Listed below are 13 crystals that contain niobium with their densities of states near the Fermi level. These are calculated values, obtained with LDA in Quantum ESPRESSO 7.5. For the structures themselves, I relied on an earlier relaxation with r2SCAN. The column for mean atomic mass requires no calculation, since it follows from the formula.

| crystal | structure | mean atomic mass (u) | DOS within 0.2 eV of the Fermi level (states/eV per atom) |
|---|---|---|---|
| ZrTi3NbN5 | I4mm | 39.8 | 0.385 |
| TiNbCN | R3m | 41.7 | 0.350 |
| HfTi3NbN5 | I4mm | 48.5 | 0.372 |
| Zr2NbCN2 | Imm2 | 52.6 | 0.335 |
| Nb2AlC | R3m | 56.2 | 0.392 |
| Nb6BC3 | Amm2 | 60.4 | 0.434 |
| Zr2HfNb2N5 | R3m | 61.7 | 0.369 |
| Nb3GeSnC3 | Pmm2 | 63.3 | 0.401 |
| Ba2HfNbO6 | P4/mmm | 64.2 | 0.242 |
| TaNb3N4 | Imm2 | 64.5 | 0.098 |
| Ta2Nb3N5 | C2/m | 71.1 | 0.399 |
| TaNbC2 | P4/mmm | 74.5 | 0.342 |
| NbW2CN2 | Pm | 83.4 | 0.353 |

There is no evident connection between the density of states near the Fermi level and the mean atomic mass among these crystals. The 3 crystals that contain tantalum have a mean density of states near the Fermi level of 0.280 states/eV per atom, the others one of 0.363 states/eV per atom. It is worth keeping in mind that not all of these crystals are necessarily possible to make. Calculations like these cannot tell, and some exist only on paper.